### Crystals of space group P-3m1 that contain nitrogen with their calculated formation energy and mean nearest-neighbour distance

Below are 12 crystals of space group P-3m1 that contain nitrogen with their formation energy and mean nearest-neighbour distance. The values come from PBE calculations run in CP2K. The mean atomic mass is not a calculated result. It follows from the chemical formula.

| crystal | mean atomic mass (u) | formation energy (eV/atom) | mean nearest-neighbour distance (Å) |
|---|---|---|---|
| Hf2SN2 | 83.41 | -1.881 | 2.2519 |
| HfTi2N3 | 52.71 | -1.826 | 2.1643 |
| Hf3CN2 | 95.92 | -1.654 | 2.2641 |
| Zr3CN2 | 52.28 | -1.568 | 2.3087 |
| Hf2CN | 95.75 | -1.364 | 2.2810 |
| Ti2CN | 30.44 | -1.346 | 2.1312 |
| TaNbN2 | 75.47 | -1.182 | 2.2060 |
| TiWN2 | 64.93 | -0.983 | 2.1580 |
| Al2InN3 | 35.13 | -0.601 | 2.1144 |
| ZrMoCN | 53.30 | -0.461 | 2.2395 |
| Hf4Mo2BN | 116.33 | -0.439 | 2.4568 |
| HfRu2N3 | 70.44 | -0.228 | 2.1680 |

- The mean nearest-neighbour distance is largest for Hf4Mo2BN, at 2.4568 Å, and smallest for Al2InN3, at 2.1144 Å.
- As a rule here, the mean atomic mass is higher in crystals whose mean nearest-neighbour distance is larger.
- Zr3CN2 and TaNbN2 go against this. Although Zr3CN2 has the larger mean nearest-neighbour distance of the two (2.3087 Å and 2.2060 Å), its mean atomic mass of 52.28 u is lower than the 75.47 u of TaNbN2.